What follows is a table of 12 crystals that contain zinc together with their transverse speed of sound, Poisson's ratio and density, each value calculated with SevenNet-l3i5 in SevenNet 0.13.0.

| crystal | structure | transverse speed of sound (km/s) | Poisson's ratio | density (g/cm³) |
|---|---|---|---|---|
| ZnHgO2 | P3m1 | 1.66 | 0.393 | 8.1 |
| Zn3TeSe2 | Imm2 | 1.94 | 0.333 | 5.2 |
| ZnAlAu | half-Heusler | 1.00 | 0.452 | 8.5 |
| MgZn5Cd2O8 | Pm | 2.43 | 0.376 | 5.4 |
| Mg2Zn2SeS3 | P3m1 | 2.51 | 0.342 | 3.3 |
| ZnBe2CdTeSe3 | Pmm2 | 2.17 | 0.311 | 5.0 |
| Zn2In2CdO6 | R3m | 2.44 | 0.368 | 6.1 |
| ZnTe | P6_422 | 1.81 | 0.325 | 6.0 |
| MgZnO2 | Pmc2_1 | 3.19 | 0.344 | 4.1 |
| LiZnCu2 | P4/mmm | 2.16 | 0.343 | 6.5 |
| Ca2ZnCdS4 | P4/mmm | 2.94 | 0.279 | 3.8 |
| ZnCu2SiO4 | P-3m1 | 2.54 | 0.393 | 5.4 |

- Looking at the transverse speed of sound column, MgZnO2 stands at the top with 3.19 km/s, whereas ZnAlAu, at 1.00 km/s, has the lowest transverse speed of sound of the table.
- In general, a higher transverse speed of sound goes along with a lower density in these crystals, with some exceptions.
- Not every pair fits the tendency. The transverse speed of sound of Zn2In2CdO6 (2.44 km/s) is higher than that of Zn3TeSe2 (1.94 km/s), but the density of Zn2In2CdO6, 6.1 g/cm³, is higher than the 5.2 g/cm³ found for Zn3TeSe2.
- A similar transverse speed of sound, 2.51 km/s for Mg2Zn2SeS3 and 2.54 km/s for ZnCu2SiO4, does not lead to a similar density here: the values are 3.3 g/cm³ and 5.4 g/cm³.
- For the 3 entries that contain magnesium, the transverse speed of sound averages 2.71 km/s, compared with 2.07 km/s for all other entries.